This table collects calculated band gap and density for 7 crystals that contain fluorine, obtained with PBEsol in VASP.

| crystal | structure | band gap (eV) | density (g/cm³) |
|---|---|---|---|
| YAgF4 | R-3m | 2.1 | 5.258 |
| RbBF4 | Cmcm | 7.6 | 2.658 |
| NbAlF8 | Amm2 | 4.3 | 3.174 |
| CuF | rock salt | 0.0 | 6.101 |
| Sc2In2As3F3 | C2 | 0.2 | 4.642 |
| Rb2IF | P4/mmm | 3.9 | 3.334 |
| Li2MnO2F | Cc | 0.3 | 3.799 |

As a tendency, the density decreases as the band gap increases, so crystals with a larger band gap mostly show a lower density. Compared with Sc2In2As3F3, YAgF4 has a larger band gap (2.1 eV against 0.2 eV) but a higher density (5.258 g/cm³ against 4.642 g/cm³), which runs against the trend. Among these crystals, the density is highest for CuF (6.101 g/cm³) and lowest for RbBF4 (2.658 g/cm³).